SevenNet-0 calculations performed in SevenNet provide the shear modulus and bulk modulus of the 17 crystals that contain titanium collected here. The mean atomic mass is included for reference. It is derived from the formula rather than from the calculations.

```
crystal,structure,shear modulus (GPa),mean atomic mass (u),bulk modulus (GPa)
Zr2TiWSi4,Pm,50.62,65.8,145.8
ZrTi2NiSi4,Pm,44.31,44.7,124.4
TiTaPb2O6,P4/mmm,67.65,73.9,163.9
Zr3Ti3Al2Ni,Amm2,16.49,58.9,97.8
Ti2Pt2SiGe,Pmn2_1,20.49,97.8,155.7
TiTaCo6,P4/mmm,59.64,72.8,197.6
Ti4C3N,Pm-3m,157.38,30.2,272.0
HfTi2VO8,Cm,48.20,37.8,155.4
TiNiGe,half-Heusler,33.37,59.7,142.9
HfTiTa2N4,P2/m,85.45,80.5,303.3
TiPd,P4/mmm,18.15,77.1,147.7
Ti4SN4O,Cm,19.40,29.6,42.3
ZrHfTi2Si8,Cm,45.62,49.2,130.5
TiTa2N3,Amm2,149.33,75.3,319.5
TiNbAl5Cu2Rh5,P4mm,29.31,65.5,156.9
TiTa5C6,C2/m,128.32,85.4,298.6
Ti2AlCu,P3m1,17.72,46.6,110.9
```

A higher bulk modulus is, for most entries, accompanied by a higher shear modulus. Ti2Pt2SiGe and ZrHfTi2Si8 run counter to this tendency. With 155.7 GPa, Ti2Pt2SiGe has a higher bulk modulus than ZrHfTi2Si8 with 130.5 GPa, but a lower shear modulus: 20.49 GPa compared with 45.62 GPa. Separating the 4 crystals that contain nitrogen from the others gives mean shear moduli of 102.89 GPa and 44.61 GPa, respectively.